# Point defects in crystals that contain hafnium: gap between filled and empty levels and change in volume per atom

Here are the gap between filled and empty levels and change in volume per atom for 12 point defects in crystals that contain hafnium. All values were calculated with r2SCAN, using VASP.

```
crystal,crystal structure,defect,gap between filled and empty levels (eV),change in volume (%)
Ba2SrHf3O9,Cmmm,5.56% F,0.00,0.415
ZrHf3O8,Amm2,"Nb-doped, cell of 24 atoms",0.39,-0.436
HfTiO4,Pmma,"Pd-doped, cell of 24 atoms",1.36,0.570
HfSi2SnO8,I-4m2,12.5% In,0.00,3.296
Ba2ZrHfO6,P4/mmm,"Na-doped, cell of 30 atoms",0.00,-0.627
Ba3HfTi2O9,Amm2,5.56% N,0.40,0.631
HfSn3O8,Pmmm,"V-doped, cell of 24 atoms",0.83,-2.397
Zr2HfTiO8,C222,4.17% N,1.42,0.512
ZrHfSi2O8,P-4m2,12.5% N,1.06,1.302
Hf3N4,I-43d,8.33% Pd,0.00,0.449
ZrHfO4,P-4m2,25% Y,0.00,2.622
Hf2CN4,P-3m1,"Bi-doped, cell of 28 atoms",0.05,2.663
```

For the 3 crystals that contain titanium, the average gap between filled and empty levels is 1.06 eV. For all the others it is 0.26 eV. The gap between filled and empty levels does not follow the change in volume per atom in any obvious pattern here.